# Crystals of space group C2/c compared by density, volume per atom and band gap

Using VASP at the PBEsol level, we computed the density, volume per atom and band gap of 10 crystals of space group C2/c. The table collects these results. Unlike the other values, the mean atomic mass needs no calculation beyond the formula.

| crystal | density (g/cm³) | volume per atom (Å³) | mean atomic mass (u) | band gap (eV) |
|---|---|---|---|---|
| Ta3NbN4 | 13.734 | 10.46 | 86.47 | 0.000 |
| Pt4B3 | 16.184 | 11.91 | 116.11 | 0.000 |
| Nb2O5 | 5.265 | 11.98 | 37.97 | 2.583 |
| CeHfO4 | 8.493 | 12.47 | 63.77 | 1.931 |
| SrAl4O7 | 3.241 | 13.13 | 25.63 | 3.795 |
| Cd2HgF6 | 7.387 | 13.47 | 59.93 | 1.880 |
| Al2Ga | 4.147 | 16.51 | 41.23 | 0.000 |
| AgSe | 7.283 | 21.30 | 93.42 | 0.000 |
| Ca2InPd2 | 6.056 | 22.36 | 81.56 | 0.000 |
| NaSi | 1.843 | 23.01 | 25.54 | 1.115 |

Compare the density with the mean atomic mass: where one is higher, the other is usually higher too. CeHfO4 and AgSe go against this. The density is higher for CeHfO4 (8.493 g/cm³) than for AgSe (7.283 g/cm³), whereas the mean atomic mass of CeHfO4, 63.77 u, is lower than that of AgSe, 93.42 u. Why is AgSe less dense than CeHfO4 when its atoms are heavier? Density is the mean atomic mass divided by the volume per atom, and the volume per atom of AgSe, 21.30 Å³, is well above the 12.47 Å³ of CeHfO4. That is the full explanation. The density is highest for Pt4B3, at 16.184 g/cm³, and lowest for NaSi, at 1.843 g/cm³. As a rule, PBEsol gives band gaps that are smaller than those found in measurements.